### Calculated minimum direct gap and ionisation energy of films with (11-20) faces

In what follows, 11 films with (11-20) faces are compared by their minimum direct gap and ionisation energy, all calculated with LDA in SIESTA.

```
crystal           crystal structure             film  minimum direct gap (eV)  ionisation energy (eV)
AlGaAsN(11-20)                 P3m1            3.5 Å                     2.13                     5.5
InSb(11-20)                wurtzite            4.6 Å                     1.34                     5.1
AlGaInAs3(11-20)               P3m1            8.1 Å                     1.43                     5.2
AlP(11-20)                 wurtzite            9.7 Å                     1.84                     5.7
ScInCdO4(11-20)                 R3m            3.4 Å                     2.06                     6.2
KYF4(11-20)                    R-3m            7.9 Å                     6.76                     7.8
Ge3Sn(11-20)                   P3m1  8.4 Å, H-capped                     1.25                     4.7
In2SiS(11-20)                   R3m            8.5 Å                     0.39                     4.9
Zn2SeS(11-20)                  P3m1            5.8 Å                     2.76                     6.3
ZnSiN2(11-20)                  P3m1            9.1 Å                     1.25                     5.3
NaAlSeS(11-20)                  R3m           16.2 Å                     1.93                     4.9
```

As a rule, the minimum direct gap tends to be larger where the ionisation energy is higher. Against this tendency, ZnSiN2(11-20) has a higher ionisation energy than NaAlSeS(11-20) (5.3 eV against 4.9 eV) but a smaller minimum direct gap (1.25 eV against 1.93 eV). Of the crystals listed, KYF4(11-20) has the highest ionisation energy, 7.8 eV, and Ge3Sn(11-20) the lowest, 4.7 eV.